Calculated density, volume per atom and formation energy for crystals of space group P3m1

This table collects 10 crystals of space group P3m1. Their density, volume per atom and formation energy were calculated with GPAW at the r2SCAN+D3(BJ) level. Unlike the other columns, the mean atomic mass is worked out from the formula alone.

```
crystal    density (g/cm³)  volume per atom (Å³)  formation energy (eV/atom)  mean atomic mass (u)
MgGeN2                4.38                  11.8                       −0.55                  31.2
MgSnN2                5.13                  13.8                       −0.43                  42.8
TiSnSe3S              5.19                  23.2                       −0.89                  72.6
TaW2MoS8              6.83                  18.3                       −1.08                  75.1
TaWSeS3               7.76                  19.3                       −1.05                  90.0
GaIn3Se4              5.38                  28.2                       −0.66                  91.3
In2BSb2As             5.82                  26.6                        0.11                  93.1
CdHgSeS               6.49                  27.1                       −0.51                 106.0
W2TeSe3               9.38                  21.6                       −0.48                 122.0
Bi8TeSe3              8.87                  31.8                       −0.16                 169.7
```

As a rule of thumb for this set, the higher the density, the higher the mean atomic mass, with some exceptions. An example that goes the other way: the density of TaW2MoS8 (6.83 g/cm³) is higher than that of GaIn3Se4 (5.38 g/cm³), and still TaW2MoS8 has a lower mean atomic mass, 75.1 u compared with 91.3 u. The atoms in GaIn3Se4 take up 28.2 Å³ each and those in TaW2MoS8 take up 18.3 Å³. That difference is what makes GaIn3Se4 less dense, even with its heavier atoms. The highest density in this set belongs to W2TeSe3 (9.38 g/cm³). The lowest belongs to MgGeN2 (4.38 g/cm³). Averaged over the 3 crystals that contain tungsten, the density is 7.99 g/cm³. For the remaining crystals it is 5.89 g/cm³.